Comparison of crystals that contain titanium by density, formation energy and density of states near the Fermi level

Runs with LDA in VASP give the density, formation energy and density of states near the Fermi level of 17 crystals that contain titanium shown below. Unlike the other values, the mean atomic mass follows directly from the formula.

| crystal | mean atomic mass (u) | density (g/cm³) | formation energy (eV/atom) | DOS within 0.2 eV of the Fermi level (states/eV per atom) |
|---|---|---|---|---|
| Ti2TaPd3Ge3 (Amm2) | 90.4 | 10.01 | −0.6579 | 0.5 |
| Zr2Ti3N5 (R-3m) | 39.6 | 6.50 | −2.1387 | 0.4 |
| HfTiRu2N2 (P4mm) | 76.1 | 10.53 | −0.1787 | 1.2 |
| TiMo3N4 (P-6m2) | 49.0 | 8.49 | −1.1324 | 0.4 |
| TiTaSi2 (Pmmm) | 71.2 | 8.12 | −0.4579 | 0.5 |
| ZrTiNi2Si4 (Pm) | 46.1 | 5.81 | −0.6699 | 0.3 |
| Sr2LaTiO6 (Fm-3m) | 45.8 | 5.25 | −3.1317 | 0.7 |
| ZrHf2Ti2N5 (R3m) | 61.4 | 9.77 | −2.1643 | 0.3 |
| Ti2TaRu3 (P4/mmm) | 96.6 | 11.25 | −0.6127 | 0.5 |
| ZrTiSe4 (P-3m1) | 75.8 | 5.83 | −1.2261 | 0.3 |
| Ti3Nb3C4 (P3m1) | 47.0 | 6.37 | −0.5955 | 0.6 |
| Ba2TiNbS6 (P-3m1) | 60.8 | 4.65 | −1.7644 | 0.1 |
| Ti2GeSnC2 (P3m1) | 51.8 | 5.39 | 0.2302 | 0.5 |
| TiTaMo4 (Cmmm) | 102.1 | 11.03 | −0.1843 | 0.6 |
| HfTiNbN3 (P3m1) | 60.2 | 9.79 | −1.9385 | 0.4 |
| TiAl3 (I4/mmm) | 32.2 | 3.52 | −0.4234 | 0.4 |
| HfTiTaN3 (P3m1) | 74.9 | 12.18 | −1.9015 | 0.4 |

As a rule, where the mean atomic mass is higher, the density is higher too. Exceptions exist, among them Ba2TiNbS6 and Zr2Ti3N5. The mean atomic mass of Ba2TiNbS6 is higher (60.8 u versus 39.6 u), while its density is lower (4.65 g/cm³ versus 6.50 g/cm³). The volume per atom explains why Ba2TiNbS6 is less dense than Zr2Ti3N5 despite its heavier atoms. It reaches 21.7 Å³ for Ba2TiNbS6 and only 10.1 Å³ for Zr2Ti3N5. Density is mean atomic mass divided by this volume, so the volume difference decides the result. Of the crystals listed, 5 contain tantalum. Their mean density is 10.52 g/cm³, that of the others 6.83 g/cm³.